For each of 11 crystals of space group P3m1, the table gives the elastic constant C33 and Young's modulus, computed with GFN1-xTB using the tblite 0.8.0 code.

```
crystal,C33 (GPa),Young's modulus (GPa)
Si3SnC4,416.5,297.1
Si5Ge3PbC3,219.1,115.6
Al2InP3,128.0,80.2
Al6As5P,122.0,77.0
Ga6SbAs2P3,133.2,75.2
Ga5BAs6,130.6,75.1
Si4Ge7Sn,136.0,70.5
Al3In3AsP5,131.6,70.0
Ge7Sn,120.9,67.8
GaIn2AsP2,119.0,60.5
Ge5PbC2,104.8,42.1
```

A higher Young's modulus tends to go with a higher elastic constant C33 in this table. The comparison of Al2InP3 with Si4Ge7Sn goes against the trend. With 80.2 GPa to 70.5 GPa, Al2InP3 has the higher Young's modulus, but with 128.0 GPa to 136.0 GPa, its elastic constant C33 is the lower of the two. Si3SnC4 has the highest elastic constant C33 in the table, 416.5 GPa, and Ge5PbC2 the lowest elastic constant C33, 104.8 GPa.